This brief covers 7 crystals with the Heusler structure. The mean nearest-neighbour distance and Fermi velocity in the table come from my r2SCAN calculations in VASP.

```
crystal  mean nearest-neighbour distance (Å)  mean Fermi velocity (×10⁵ m/s)
RuWSi2                                  2.58                           4.850
TiAlCu2                                 2.59                           5.162
HfPt2Sn                                 2.86                           6.900
BeGaPt2                                 2.58                           7.767
LiGa2Rh                                 2.60                           8.977
Li2MgIn                                 2.88                          10.606
CdCu2Pb                                 2.86                          11.858
```

The mean nearest-neighbour distance and the Fermi velocity tend to rise together in this table. TiAlCu2 and BeGaPt2 do not fit the tendency. With 2.59 Å against 2.58 Å, TiAlCu2 has the larger mean nearest-neighbour distance, while its Fermi velocity of 5.162 ×10⁵ m/s is lower than the 7.767 ×10⁵ m/s of BeGaPt2.